We calculated the band gaps of 7 crystals that contain oxygen with PBEsol in Quantum ESPRESSO. The results are collected in the table. The structures used here had been relaxed with PBE in a previous step. Unlike the other columns, the mean atomic mass requires no calculation beyond the formula. Compared with measurement, PBEsol usually gives band gaps that are too small.

```
crystal      structure  band gap (eV)  mean atomic mass (u)
ScAlO3            Pnma            4.6                  24.0
Sr2ZrHfO6       P4/mbm            3.8                  54.1
Cs2NaLiSiO4         P1            3.2                  43.1
SiGe3O8           C2/m            1.9                  31.2
Ba2TaAlO6       P4/mmm            0.9                  57.9
Li8VO6             R-3            0.0                  13.5
W2MoO9          P4/mmm            0.0                  50.6
```

Within this set, knowing the mean atomic mass of a crystal says little about its band gap.